### The phonon-limited resistivity at 300 K, volume per atom and density of crystals that contain nickel from calculation

I calculated the phonon-limited resistivity at 300 K, volume per atom and density of 6 crystals that contain nickel with PBEsol, using the unnamed code, and collect the results in the table below.

| crystal | structure | resistivity from phonons at 300 K (μΩ cm) | volume per atom (Å³) | density (g/cm³) |
|---|---|---|---|---|
| NiRu | R-3m | 11 | 12.033 | 11.0 |
| NiCu3 | Pmmm | 3 | 11.023 | 9.4 |
| ZrNi4Cu | F-43m | 15 | 12.185 | 8.8 |
| Ti2NiMo | P4/mmm | 29 | 14.239 | 7.3 |
| V3Ni | Pm-3n | 112 | 12.239 | 7.2 |
| Al3Ni5 | Cmmm | 10 | 11.329 | 6.9 |

I observe a general tendency for the phonon-limited resistivity at 300 K to be higher in crystals whose volume per atom is larger, with some exceptions. This does not hold for Ti2NiMo and V3Ni. Although Ti2NiMo has the larger volume per atom (14.239 Å³ against 12.239 Å³), its phonon-limited resistivity at 300 K (29 μΩ cm) is lower than that of V3Ni (112 μΩ cm). The crystals ZrNi4Cu and V3Ni have nearly the same volume per atom, 12.185 Å³ and 12.239 Å³, yet their phonon-limited resistivities at 300 K differ clearly, 15 μΩ cm against 112 μΩ cm. In this set, the phonon-limited resistivity at 300 K is highest for V3Ni and lowest for NiCu3, at 112 μΩ cm and 3 μΩ cm respectively.